Below are 18 crystals that contain tellurium. For each, the table gives effective electron mass, minimum optical phonon frequency and Young's modulus as calculated with PBEsol in VASP 6.6.1.

```
crystal      structure  electron mass (mₑ)  min. optical phonon at Γ (cm⁻¹)  Young's modulus (GPa)
Cd4HgTe5          Imm2                0.03                             21.8                  37.95
ZnBeHgTe3         P3m1                0.06                             25.2                  57.05
MgCd2Te3          P3m1                0.09                             26.1                  35.80
Cd6Te5Se            Cm                0.05                             28.1                  38.45
Cd4Te2SeS           Cm                0.06                             28.3                  39.98
Mg2HgTe2Se       I-4m2                0.09                             28.6                  35.96
Zn6TeSe3S2        P3m1                0.10                             34.4                  76.39
MgCd2Te2Se          Cm                0.10                             37.8                  37.16
ZnCdTeSe          Pmm2                0.06                             41.0                  50.63
MgCdTe2          P-4m2                0.12                             42.6                  34.01
Be5HgTe6            Cm                0.34                             47.1                  83.60
MgZnTe2          P-4m2                0.13                             52.9                  42.86
Li2Ga2TeSe3         C2                0.23                             59.0                  41.50
NbCu3Te3Se         R3m                0.96                             59.1                  59.80
LiBiTe2           R-3m                0.15                             64.0                  51.45
LaMg2Te3F        P-6m2                0.35                             65.5                  79.83
NaLaTe2           R-3m                0.46                             89.6                  40.79
KYTe2             R-3m                0.46                             92.5                  45.63
```

The minimum optical phonon frequency of KYTe2 is 92.5 cm⁻¹, the highest here. The minimum optical phonon frequency of Cd4HgTe5 is 21.8 cm⁻¹, the lowest here. Effective electron mass and minimum optical phonon frequency tend to rise together. Where the effective electron mass is larger, the minimum optical phonon frequency is mostly higher. MgCd2Te3 goes against this: its effective electron mass is larger than that of ZnCdTeSe (0.09 mₑ against 0.06 mₑ), yet its minimum optical phonon frequency is lower (26.1 cm⁻¹ against 41.0 cm⁻¹). ZnBeHgTe3 and Cd6Te5Se also break the trend. ZnBeHgTe3 has the larger effective electron mass (0.06 mₑ against 0.05 mₑ), but its minimum optical phonon frequency of 25.2 cm⁻¹ is lower than the 28.1 cm⁻¹ of Cd6Te5Se. The mean minimum optical phonon frequency is 32.2 cm⁻¹ over the 7 crystals that contain cadmium. Over the others it is 56.2 cm⁻¹.